# Calculated net spin moments per atom of crystals that contain fluorine

We calculated the net spin moments per atom of 15 crystals that contain fluorine with r2SCAN, using VASP 6.6.1, and collected the results in this table. The crystal structures were relaxed with PBE+U before these calculations. No calculation is needed for the mean atomic mass, since the formula fixes it.

\begin{tabular}{lrrr}
\hline
crystal & structure & net moment per atom (μB) & mean atomic mass (u) \\
\hline
LaMn2F11 & I4/mcm & 0.000 & 32.70 \\
VAg5F8 & C2/m & 0.143 & 53.02 \\
CsRb2CrF7 & P4/mbm & 0.182 & 44.44 \\
Rb3MgFe2F9 & P6\_3/mmc & 0.533 & 37.56 \\
Cs2FeNiF6 & R3m & 0.200 & 49.43 \\
Na2MnCuF6 & P4mm & 0.000 & 27.85 \\
CsMnF4 & P4/n & 0.667 & 43.97 \\
FeAgRhF6 & P4\_2nm & 0.445 & 42.29 \\
Rb4FeCuF8 & I4/mcm & 0.357 & 43.80 \\
CsTlFeF6 & Imma & 0.000 & 56.35 \\
Na2CrCdF7 & Ima2 & 0.273 & 31.22 \\
K3Zn2CoF9 & C2/m & 0.200 & 31.86 \\
InCoF5 & Cmcm & 0.000 & 38.39 \\
Tl4FeF7 & F-43m & 0.417 & 83.86 \\
FeAgF3 & Pnma & 0.000 & 44.14 \\
\hline
\end{tabular}

In this table, the net spin moment per atom and the mean atomic mass don't seem to be related in any clear way.